## Computed formation energy, density and volume per atom for crystals that contain lead

The table below lists the formation energy, density and volume per atom of 11 crystals that contain lead, all calculated with r2SCAN in the unnamed code.

```
crystal     structure  formation energy (eV/atom)  density (g/cm³)  volume per atom (Å³)
Cs2PbI5Br        I4mm                     -1.1988            4.812                 45.53
La2Pb        P6_3/mmc                     -0.6149            8.107                 33.11
GePbTeSe       P4/mmm                     -0.1865            6.956                 29.03
SnPbSe2          R-3m                     -0.5416            7.078                 28.38
SiGe4Sn2Pb         Pm                      0.1505            5.762                 27.49
SnPb6S7          R-3m                     -0.6503            7.140                 26.35
GePbP2          I-42d                      0.0698            5.924                 23.95
MgPb3O4        P4/mmm                     -1.3916            8.327                 17.70
SrZrSnPbO6      F-43m                     -2.5773            7.190                 13.87
ScTaPb2O6        I4/m                     -2.5941            9.162                 13.35
HfAl2PbO6      P4/mmm                     -2.7309            8.780                 10.13
```

If the crystals are compared in pairs, the one with the higher formation energy mostly has the lower density. GePbTeSe and Cs2PbI5Br go against this trend. GePbTeSe has the higher formation energy of the two (-0.1865 eV/atom against -1.1988 eV/atom), yet its density, 6.956 g/cm³, is higher than that of Cs2PbI5Br, 4.812 g/cm³. In formation energy, SrZrSnPbO6 and ScTaPb2O6 hardly differ (-2.5773 eV/atom against -2.5941 eV/atom). In density, however, they are well apart, at 7.190 g/cm³ and 9.162 g/cm³.